### Band gap, effective hole mass, energy above the bulk and mean nearest-neighbour distance across single layers

Below are the band gap, effective hole mass, energy above the bulk and mean nearest-neighbour distance of 16 single layers, each calculated with rev-vdW-DF2 using VASP.

<table>
<tr><th>crystal</th><th>band gap (eV)</th><th>hole mass (mₑ)</th><th>energy above the bulk (J/m²)</th><th>mean nearest-neighbour distance (Å)</th></tr>
<tr><td>ZrNCl</td><td>1.912</td><td>2.992</td><td>0.22</td><td>2.34</td></tr>
<tr><td>ZnSnSeS</td><td>1.762</td><td>1.976</td><td>0.29</td><td>2.50</td></tr>
<tr><td>FeTe2C2N2</td><td>0.964</td><td>1.713</td><td>0.26</td><td>1.53</td></tr>
<tr><td>V2Sn3O8</td><td>2.191</td><td>1.440</td><td>0.32</td><td>1.82</td></tr>
<tr><td>BiClO</td><td>2.752</td><td>0.827</td><td>0.38</td><td>2.57</td></tr>
<tr><td>MoS2</td><td>1.751</td><td>0.589</td><td>0.37</td><td>2.41</td></tr>
<tr><td>W2Se3S</td><td>1.633</td><td>0.449</td><td>0.35</td><td>2.48</td></tr>
<tr><td>BiTeCl</td><td>1.784</td><td>0.431</td><td>0.27</td><td>2.98</td></tr>
<tr><td>SnSeS</td><td>0.859</td><td>0.350</td><td>0.30</td><td>2.65</td></tr>
<tr><td>Sb4Se3S3</td><td>0.988</td><td>0.340</td><td>0.53</td><td>2.58</td></tr>
<tr><td>Ge5Sn3Se5S3</td><td>0.823</td><td>0.272</td><td>0.47</td><td>2.56</td></tr>
<tr><td>Ga3In3Te2Se4</td><td>1.160</td><td>0.268</td><td>0.24</td><td>2.59</td></tr>
<tr><td>PbSnS2</td><td>1.384</td><td>0.247</td><td>0.48</td><td>2.63</td></tr>
<tr><td>Ga2TeSe</td><td>1.160</td><td>0.190</td><td>0.26</td><td>2.52</td></tr>
<tr><td>Zr2Se3S</td><td>0.471</td><td>0.187</td><td>0.33</td><td>2.63</td></tr>
<tr><td>ZrHfSe4</td><td>0.456</td><td>0.173</td><td>0.34</td><td>2.68</td></tr>
</table>

Of all entries, ZrNCl shows the largest effective hole mass, 2.992 mₑ. At the other end is ZrHfSe4, with 0.173 mₑ. I see a tendency for a larger mean nearest-neighbour distance to go with a smaller effective hole mass. It is not without exceptions. BiTeCl and Ga2TeSe do not fit the tendency. With 2.98 Å against 2.52 Å, BiTeCl has the larger mean nearest-neighbour distance, while its effective hole mass of 0.431 mₑ is larger than the 0.190 mₑ of Ga2TeSe. I find another exception in SnSeS and Ga3In3Te2Se4: SnSeS has the larger mean nearest-neighbour distance of the two (2.65 Å versus 2.59 Å) and still shows a larger effective hole mass (0.350 mₑ versus 0.268 mₑ).